The table below lists the maximum zone-centre phonon frequency without LO shift, density, transverse speed of sound and elastic constant C33 I have calculated so far for 12 crystals that contain vanadium, using SevenNet-l3i5 in SevenNet.

| crystal | max. phonon at Γ, no LO shift (cm⁻¹) | density (g/cm³) | transverse speed of sound (km/s) | C33 (GPa) |
|---|---|---|---|---|
| V2MnFe (P4/mmm) | 283 | 7.5 | 2.35 | 300.7 |
| Hf4VC5 (R-3m) | 697 | 11.6 | 3.80 | 447.7 |
| V2ZnAl (P4/mmm) | 337 | 5.7 | 2.62 | 201.7 |
| ZrVB2 (P4/mmm) | 690 | 5.4 | 4.41 | 423.5 |
| NbVSi3C5 (P3m1) | 830 | 4.2 | 4.00 | 328.1 |
| ScVSi2S2 (P4mm) | 331 | 3.7 | 3.39 | 111.2 |
| V2Mn (CdI2 type) | 231 | 6.9 | 2.99 | 282.1 |
| Li2NbVO6 (P4/m) | 824 | 3.9 | 4.71 | 419.3 |
| VFeNi3Pd3 (P-4m2) | 253 | 9.7 | 2.51 | 221.7 |
| HfVNi2 (P4/mmm) | 312 | 10.2 | 1.59 | 275.0 |
| Zr2V2C3N (R-3m) | 663 | 6.4 | 4.65 | 301.8 |
| ZrVC2 (P4/mmm) | 619 | 6.1 | 5.03 | 488.5 |

I find the highest elastic constant C33 for ZrVC2, at 488.5 GPa, and the lowest elastic constant C33 for ScVSi2S2, at 111.2 GPa. I see a general tendency for a higher elastic constant C33 to go with a higher transverse speed of sound. The trend does not hold for V2MnFe and ScVSi2S2. Although the elastic constant C33 of V2MnFe is higher (300.7 GPa compared with 111.2 GPa), its transverse speed of sound of 2.35 km/s is lower than the 3.39 km/s of ScVSi2S2.